Calculated band gaps of crystals of space group R-3m that contain sulfur

We calculate the band gaps of 6 crystals of space group R-3m that contain sulfur with LDA, using Elk, and collect the values in the table below. A relaxation with r2SCAN precedes these calculations and supplies the crystal structures. The mean atomic mass in the table follows from the formula and is not a calculated result.

| crystal | band gap (eV) | mean atomic mass (u) |
|---|---|---|
| ZrHfS4 | 0.0 | 66.3 |
| ZrTiS4 | 0.0 | 44.6 |
| Cd2SeS | 0.0 | 84.0 |
| Pb2SeS | 0.3 | 131.4 |
| RbYS2 | 2.1 | 59.6 |
| TiSn3S8 | 0.4 | 55.0 |

Sorting by mean atomic mass leaves the band gap without a recognizable pattern.